# Table of volume per atom and maximum zone-centre phonon frequency without LO shift for crystals of three elements

We consider 13 crystals of three elements. Their volume per atom and maximum zone-centre phonon frequency without LO shift were computed in UPET 0.3.1 at the PET-OMat-S+D3(BJ) level and are listed below.

\begin{tabular}{lrr}
\hline
crystal & volume per atom (Å³) & max. phonon at Γ, no LO shift (cm⁻¹) \\
\hline
Zr3Si3N8 (P-6) & 13.459 & 942.9 \\
Sc2AlN3 (P-3m1) & 10.226 & 707.5 \\
Al3As2P (P3m1) & 21.893 & 435.4 \\
HfPtSi (Pnma) & 15.708 & 400.7 \\
Ga2SiTe (P3m1) & 25.546 & 370.4 \\
MgSc2Se4 (R-3m) & 26.637 & 357.1 \\
HfSeS (C2/m) & 23.103 & 309.8 \\
TiNiSn (half-Heusler) & 16.867 & 259.8 \\
CuBiCl4 (C2/m) & 25.198 & 241.8 \\
Sr3SbCl3 (Pm-3m) & 34.763 & 185.6 \\
BiSbI6 (R3) & 41.219 & 151.7 \\
Bi2I5Br (Cm) & 41.427 & 145.0 \\
BaSbBr (Fdd2) & 38.153 & 114.7 \\
\hline
\end{tabular}

Crystals with a higher maximum zone-centre phonon frequency without LO shift tend to have a smaller volume per atom. The rule is not strict. Compare Ga2SiTe and TiNiSn. The maximum zone-centre phonon frequency without LO shift of Ga2SiTe is higher, at 370.4 cm⁻¹ against 259.8 cm⁻¹. Yet its volume per atom is larger: 25.546 Å³ against 16.867 Å³. Of all entries, Zr3Si3N8 has the highest maximum zone-centre phonon frequency without LO shift (942.9 cm⁻¹). At the other end stands BaSbBr, with 114.7 cm⁻¹. On average, the maximum zone-centre phonon frequency without LO shift is 571.3 cm⁻¹ for the 3 crystals that contain silicon, and 290.8 cm⁻¹ for the rest.